**Table of mean nearest-neighbour distance and density for crystals of three elements**

The table lists the mean nearest-neighbour distance and density of 17 crystals of three elements, calculated with PBE in VASP. Unlike the other columns, the mean atomic mass is fixed by the formula alone.

| crystal | mean nearest-neighbour distance (Å) | mean atomic mass (u) | density (g/cm³) |
|---|---|---|---|
| CsAuI3 (I4/mmm) | 2.988 | 142.1 | 5.3 |
| LiAuTe (Fddd) | 2.695 | 110.5 | 6.8 |
| YPt2Si2 (I4/mmm) | 2.558 | 107.0 | 10.2 |
| Sc2GeTe4 (Cmme) | 2.927 | 96.1 | 5.4 |
| SrPd2As2 (P4/mmm) | 2.737 | 90.1 | 7.2 |
| Cu6RhIr (P-6m2) | 2.603 | 84.6 | 11.1 |
| CeGa6Pd (P4/mmm) | 2.634 | 83.1 | 7.2 |
| ZrTiSe4 (P4/nbm) | 2.541 | 75.8 | 5.4 |
| LiPTe2 (R3m) | 2.614 | 73.3 | 4.0 |
| HfNbO4 (I-4m2) | 2.054 | 55.9 | 6.7 |
| Fe2SiGe (P2_1) | 2.325 | 53.1 | 7.4 |
| LaGaO3 (cubic perovskite) | 2.120 | 51.3 | 7.1 |
| La2SO6 (C2/c) | 1.891 | 45.1 | 5.3 |
| Cr2NiO4 (Imma) | 1.972 | 32.4 | 5.2 |
| VCrO3 (R32) | 1.970 | 30.2 | 5.1 |
| VSi2C3 (P3m1) | 1.905 | 23.9 | 3.7 |
| Li2MnF6 (P-31c) | 1.890 | 20.3 | 3.1 |

The mean nearest-neighbour distance ranges from 1.890 Å for Li2MnF6 to 2.988 Å for CsAuI3. Crystals with a higher mean atomic mass mostly have a larger mean nearest-neighbour distance as well.

The tendency does not hold for YPt2Si2 and CeGa6Pd. Although YPt2Si2 has a higher mean atomic mass (107.0 u against 83.1 u), its mean nearest-neighbour distance of 2.558 Å is smaller than the 2.634 Å of CeGa6Pd. The same happens with LiAuTe and Sc2GeTe4: LiAuTe has the higher mean atomic mass, 110.5 u versus 96.1 u, while its mean nearest-neighbour distance, 2.695 Å, is smaller than that of Sc2GeTe4, 2.927 Å.